# Table of defect formation energy, outward shift of the neighbours and maximum shift of a host atom for silicon vacancies

For 14 silicon vacancies, the table gives the defect formation energy, outward shift of the neighbours and maximum shift of a host atom as calculated with SevenNet-0 in SevenNet.

<table>
<tr><th>crystal</th><th>crystal structure</th><th>defect</th><th>defect formation energy (eV)</th><th>mean outward shift of neighbours (Å)</th><th>max. shift of a host atom (Å)</th></tr>
<tr><td>NiSi</td><td>P2_13</td><td>Si vacancy, cell of 31 atoms</td><td>−1.298</td><td>0.10</td><td>0.199</td></tr>
<tr><td>Si7Sn</td><td>P3m1</td><td>Si vacancy (site 6 of 7), cell of 31 atoms</td><td>0.350</td><td>−0.59</td><td>2.185</td></tr>
<tr><td>CrSi2</td><td>P6_222</td><td>Si vacancy, cell of 26 atoms</td><td>0.802</td><td>−0.04</td><td>0.193</td></tr>
<tr><td>Co3NiSi8</td><td>Pmmm</td><td>Si vacancy (next to 3 Co, 1 Ni and 6 Si), cell of 23 atoms</td><td>1.128</td><td>−0.02</td><td>0.257</td></tr>
<tr><td>Si4Ge7Sn</td><td>P3m1</td><td>Si vacancy (site 4 of 4), cell of 35 atoms</td><td>1.244</td><td>−0.25</td><td>0.349</td></tr>
<tr><td>Si5Ge</td><td>P3m1</td><td>Si vacancy (site 7 of 10), cell of 35 atoms</td><td>2.289</td><td>−0.17</td><td>0.215</td></tr>
<tr><td>Si9Ge</td><td>R3m</td><td>Si vacancy (site 6 of 9), cell of 39 atoms</td><td>2.293</td><td>−0.17</td><td>0.224</td></tr>
<tr><td>Mn2FeSi</td><td>Heusler</td><td>Si vacancy, cell of 31 atoms</td><td>2.316</td><td>−0.07</td><td>0.071</td></tr>
<tr><td>FeSi</td><td>P2_13</td><td>Si vacancy, cell of 31 atoms</td><td>2.526</td><td>−0.03</td><td>0.127</td></tr>
<tr><td>TaSiC2</td><td>R3m</td><td>Si vacancy, cell of 27 atoms</td><td>5.043</td><td>0.35</td><td>0.360</td></tr>
<tr><td>SiSnC2</td><td>P3m1</td><td>Si vacancy (site 1 of 3), cell of 35 atoms</td><td>7.188</td><td>0.37</td><td>0.447</td></tr>
<tr><td>Si3SnC4</td><td>P-43m</td><td>Si vacancy, cell of 31 atoms</td><td>7.917</td><td>0.17</td><td>0.211</td></tr>
<tr><td>SiGeN2O</td><td>P2_1</td><td>Si vacancy, cell of 29 atoms</td><td>12.249</td><td>−0.03</td><td>0.430</td></tr>
<tr><td>SnSiO4</td><td>I4_1/amd</td><td>Si vacancy, cell of 35 atoms</td><td>13.377</td><td>0.05</td><td>0.129</td></tr>
</table>

The largest maximum shift of a host atom belongs to the Si vacancy in Si7Sn at 2.185 Å, the smallest maximum shift of a host atom to the Si vacancy in Mn2FeSi at 0.071 Å. Across these crystals, defect formation energy and maximum shift of a host atom do not follow each other in any clear way.